# Calculated band gap and mean nearest-neighbour distance for crystals that contain scandium

The band gap and mean nearest-neighbour distance given here for 9 crystals that contain scandium were obtained by calculation, using r2SCAN as implemented in VASP 6.6.1.

| crystal | structure | band gap (eV) | mean nearest-neighbour distance (Å) |
|---|---|---|---|
| ScGe4Sn3 | Pm-3m | 0.000 | 2.853 |
| ScPd3 | Cu3Au type | 0.000 | 2.815 |
| La3ScN | Pm-3m | 0.000 | 2.804 |
| NaScS2 | R-3m | 2.062 | 2.662 |
| ScAg3Cl4F2 | I4/mmm | 3.030 | 2.325 |
| LaScO3 | P-6m2 | 1.969 | 2.225 |
| Sc2Al3In2N7 | R3m | 1.315 | 2.156 |
| NaScRu2O6 | I-42m | 0.000 | 2.008 |
| LiScRu2O6 | I-42m | 0.000 | 1.993 |

The band gap does not follow the mean nearest-neighbour distance in any clear way here.